Point defects in crystals that contain titanium: calculated outward shift of the neighbours, density of states near the Fermi level and maximum shift of a host atom

Listed below are 18 point defects in crystals that contain titanium with their outward shift of the neighbours, density of states near the Fermi level and maximum shift of a host atom, all calculated with PBEsol in the unnamed plane-wave code.

```
crystal       crystal structure                                                     defect  mean outward shift of neighbours (Å)  DOS within 0.4 eV of the Fermi level (states/eV per atom)  max. shift of a host atom (Å)
HfTi2CN2                   Imm2                 Ti vacancy (site 2 of 2), cell of 29 atoms                                  0.11                                                        0.3                           0.14
Hf2Ti3N5                 I4/mmm        N vacancy (next to 1 Hf and 5 Ti), cell of 49 atoms                                  0.09                                                        0.4                           0.11
Hf2Ti5N7                   C2/m                  N vacancy (site 4 of 4), cell of 27 atoms                                  0.08                                                        0.4                           0.10
NaTiO2                      R3m                               Na vacancy, cell of 27 atoms                                  0.06                                                        0.4                           0.13
HfTiNbN3                   Imm2                  N vacancy (site 2 of 3), cell of 29 atoms                                  0.05                                                        0.4                           0.12
TiO                        C2/m                  O vacancy (site 1 of 3), cell of 29 atoms                                  0.05                                                        0.5                           0.07
HfTi4N5                    R-3m                  N vacancy (site 1 of 3), cell of 39 atoms                                  0.04                                                        0.4                           0.07
Ti6NO2                    P-31m                                O vacancy, cell of 26 atoms                                  0.03                                                        0.7                           0.04
Ti3NbSi3Ge                   Pm          Ge-on-Si antisite (site 3 of 3), cell of 32 atoms                                  0.03                                                        0.6                           0.07
TiTaNbO6                   C2/m          Nb-on-Ta antisite (site 1 of 2), cell of 36 atoms                                  0.01                                                        0.3                           0.07
TiPtSi2                      Pm          Pt-on-Ti antisite (site 2 of 4), cell of 32 atoms                                  0.00                                                        0.6                           0.09
Ti3Pd3Pt2Si8                 Pm          Pt-on-Pd antisite (6-fold site), cell of 32 atoms                                  0.00                                                        0.5                           0.12
ZrTi3Si8                     Cm                 Si vacancy (site 4 of 6), cell of 23 atoms                                 −0.01                                                        0.3                           0.12
HfTiSi4                  P2_1/m                 Si vacancy (site 2 of 4), cell of 23 atoms                                 −0.01                                                        0.3                           0.09
ZrHfTi2N4                  Pmmm                        Hf-on-Zr antisite, cell of 32 atoms                                 −0.02                                                        0.4                           0.02
Hf2Ti4C3N3                   Cm  Ti-on-Hf antisite (next to 4 C and 2 N), cell of 24 atoms                                 −0.05                                                        0.3                           0.05
TiTaSi4                    F222                               Ta vacancy, cell of 47 atoms                                 −0.09                                                        0.3                           0.20
TiNiBi2Se6                   R3          Ti-on-Bi antisite (site 2 of 2), cell of 30 atoms                                 −0.25                                                        0.5                           0.42
```

No clear relation between maximum shift of a host atom and density of states near the Fermi level appears in this table. At 0.42 Å, the maximum shift of a host atom of the Ti-on-Bi antisite in TiNiBi2Se6 is the largest listed. The Hf-on-Zr antisite in ZrHfTi2N4 sits at the other end with 0.02 Å.